## Calculated values of band gap and mean nearest-neighbour distance for sheets that contain antimony

The table collects the calculated band gap and mean nearest-neighbour distance of 20 sheets that contain antimony, obtained with r2SCAN+rVV10 as implemented in VASP 6.6.1.

| crystal | form | band gap (eV) | mean nearest-neighbour distance (Å) |
|---|---|---|---|
| BiSbTe2Se | parallel, Te over Se | 0.658 | 3.02 |
| BiSbTe2S | 2 layers | 0.741 | 2.97 |
| Ge2BiSb3Te8 | single layer | 0.553 | 2.95 |
| InGeSbTe4 | single layer | 0.521 | 2.94 |
| GaBi2SbTe6 | single layer | 0.407 | 2.91 |
| GeSb2Te3S | single layer | 0.417 | 2.89 |
| GeSb2Te3Se | single layer | 0.502 | 2.89 |
| Ge2Sb4Te5Se3 | single layer | 0.750 | 2.88 |
| Sb4Te2Se3S | single layer | 0.959 | 2.84 |
| InSbTeSe2 | single layer | 0.786 | 2.81 |
| Ge2BiSbSe5 | turned 180°, Se over a deeper Se | 0.575 | 2.80 |
| GeBiSbSe4 | single layer | 0.189 | 2.79 |
| GeSb2Te2S2 | single layer | 1.004 | 2.78 |
| GeSb2Se4 | 2 layers | 0.000 | 2.77 |
| Sb4Se3S3 | single layer | 0.784 | 2.74 |
| ScSbSe3 | single layer | 1.391 | 2.72 |
| Ge2Sb2S5 | parallel, S over Sb | 0.659 | 2.67 |
| GeSb2S4 | single layer | 0.306 | 2.64 |
| ScGe2SbS5 | 2 layers | 0.000 | 2.63 |
| Al3GaSbN3 | single layer | 0.000 | 2.01 |

A similar mean nearest-neighbour distance does not imply a similar band gap, as shown by InSbTeSe2 (2.81 Å, 0.786 eV) and GeBiSbSe4 (2.79 Å, 0.189 eV). No clear relation between mean nearest-neighbour distance and band gap is apparent in this table.